So what's in the table: 16 point defects in crystals that contain cobalt, with density of states near the Fermi level and maximum atomic spin moment for each, worked out using PBEsol in VASP.

| crystal | crystal structure | defect | DOS within 0.4 eV of the Fermi level (states/eV per atom) | max. spin moment of an atom (μB) |
|---|---|---|---|---|
| Co3Ni4Cu3 | P3m1 | 16.7% Fe | 0.936 | 2.385 |
| Co5Cu | P-62m | 16.7% Ni | 0.887 | 1.601 |
| Fe3Co4Ni5 | Pm | 10% Au | 0.874 | 2.713 |
| NbAlCo2 | Heusler | Ir-doped, cell of 32 atoms | 0.587 | 1.061 |
| Co2Rh | P3m1 | 8.33% Ni | 1.161 | 1.844 |
| Co4PdPt3 | Cmmm | 8.33% Ni | 1.190 | 1.831 |
| CoNiSi2 | Pmn2_1 | Ni-on-Si antisite (site 1 of 2), −1.5% biaxial strain in the (100) plane, cell of 32 atoms | 0.508 | 0.454 |
| Co3Ir2 | P-6m2 | 8.33% Ni | 1.244 | 1.683 |
| Fe2Co3Ni3 | P-4m2 | Cu-doped, cell of 32 atoms | 0.981 | 2.677 |
| Ti2NbAlCo8 | Pmm2 | Ni-doped, cell of 24 atoms | 1.316 | 0.002 |
| TaCo4Ir | F-43m | Zn-doped, cell of 24 atoms | 1.303 | 1.250 |
| AlCo | C2/m | Al-on-Co antisite, cell of 36 atoms | 0.751 | 0.380 |
| Co3Ru2Si5 | P4/mmm | Si vacancy (site 1 of 3), cell of 39 atoms | 0.521 | 0.038 |
| Fe3CoNi2 | P3m1 | 16.7% Pt | 0.942 | 2.660 |
| Fe5Co2Ni3 | P2/m | 20% Pt | 0.989 | 2.698 |
| HfCo2 | cubic Laves | Zn-doped, cell of 24 atoms | 1.230 | 0.507 |

If you try to line up density of states near the Fermi level against maximum atomic spin moment here, no pattern really shows up. The density of states near the Fermi level of Co3Ir2 with 8.33% Ni is 1.244 states/eV per atom, that of Zn-doped HfCo2 is 1.230 states/eV per atom, so hardly any difference. Their maximum atomic spin moment, though, is 1.683 μB versus 0.507 μB. The highest density of states near the Fermi level in the table belongs to Ni-doped Ti2NbAlCo8, at 1.316 states/eV per atom, and the lowest to the Ni-on-Si antisite in CoNiSi2, at 0.508 states/eV per atom.